**Log entry, sheets that contain selenium: electron affinity, band gap and energy above the bulk**

Below are calculated electron affinity, band gap and energy above the bulk for 18 sheets that contain selenium. The method throughout is rev-vdW-DF2, and the code is VASP.

| crystal | form | electron affinity (eV) | band gap (eV) | energy above the bulk (J/m²) |
|---|---|---|---|---|
| PbSe | 2 layers | 3.56 | 1.07 | 0.44 |
| PdSeO3 | 2 layers | 4.34 | 1.01 | 0.41 |
| WMoTeSe3 | 2 layers | 3.86 | 0.93 | 0.38 |
| BiSb3Te3Se3 | 2 layers | 4.91 | 0.29 | 0.36 |
| Sc2Te2Se | single layer | 5.13 | 0.25 | 0.36 |
| BiSbTeSe2 | single layer | 4.95 | 0.86 | 0.36 |
| HfSe2 | 2 layers | 5.21 | 0.46 | 0.35 |
| ZrSeS | 4 layers | 5.48 | 0.51 | 0.35 |
| ZrHf2TiSe8 | single layer | 5.41 | 0.15 | 0.34 |
| Hf4Se3S5 | single layer | 5.26 | 0.79 | 0.32 |
| PtSnSe4 | 3 layers | 5.16 | 0.37 | 0.32 |
| ZrSn2Se6 | 2 layers | 5.84 | 0.19 | 0.31 |
| Ga2Se5 | single layer | 4.15 | 1.40 | 0.29 |
| HfSn2Se5S | single layer | 5.77 | 0.29 | 0.29 |
| Sc2Ge2Se5 | single layer | 5.09 | 0.95 | 0.29 |
| AlSe | 5 layers | 3.80 | 1.30 | 0.28 |
| PtSnP2Se6 | 2 layers | 4.75 | 0.80 | 0.26 |
| SnAsSe3 | single layer | 4.82 | 0.64 | 0.25 |

On the whole, the band gap goes down as the electron affinity goes up. Expect some exceptions. Take Hf4Se3S5 (electron affinity 5.26 eV, band gap 0.79 eV) and BiSb3Te3Se3 (electron affinity 4.91 eV, band gap 0.29 eV). The first has the larger electron affinity, but its band gap is larger, which goes against the trend.

No crystal in the table has an electron affinity above that of ZrSn2Se6 (5.84 eV) or below that of PbSe (3.56 eV). The electron affinity barely differs between Sc2Te2Se (5.13 eV) and Sc2Ge2Se5 (5.09 eV). The band gap does: 0.25 eV against 0.95 eV.